# Substitution energy and change in volume per atom across cobalt-doped crystals, calculated values

Below are the substitution energy and change in volume per atom for 10 cobalt-doped crystals. All values come from MACE-MPA-0 calculations that I ran in MACE 0.3.16.

\begin{tabular}{lrrrr}
\hline
crystal & crystal structure & defect & substitution energy (eV) & change in volume (\%) \\
\hline
AlCuTeS & I2\_12\_12\_1 & Co-doped, cell of 32 atoms & 1.62 & -1.32 \\
VMoN2 & P6\_3/mmc & Co-doped, cell of 32 atoms & 2.01 & -0.70 \\
FeNi6Pt & Fm-3m & Co-doped, cell of 32 atoms & 0.21 & -1.50 \\
Zn2C & rutile & Co-doped, cell of 24 atoms & -0.10 & -2.26 \\
HgTe & zinc blende & Co-doped, cell of 32 atoms & 1.02 & -2.51 \\
LaCu2Si2 & I4/mmm & Co-doped, cell of 25 atoms & -0.14 & -0.77 \\
MnFeNi5Pt & Immm & Co-doped, cell of 32 atoms & 0.49 & -1.56 \\
Mn2Al & I4/mmm & Co-doped, cell of 27 atoms & -0.03 & -0.24 \\
IrSn2 & fluorite & Co-doped, cell of 24 atoms & 0.70 & -1.36 \\
AlCu & C2/m & Co-doped, cell of 30 atoms & -0.77 & -0.74 \\
\hline
\end{tabular}

Of all entries, Co-doped VMoN2 shows the highest substitution energy (2.01 eV), while Co-doped AlCu shows the lowest substitution energy (-0.77 eV). There is no consistent pattern linking change in volume per atom to substitution energy among these entries.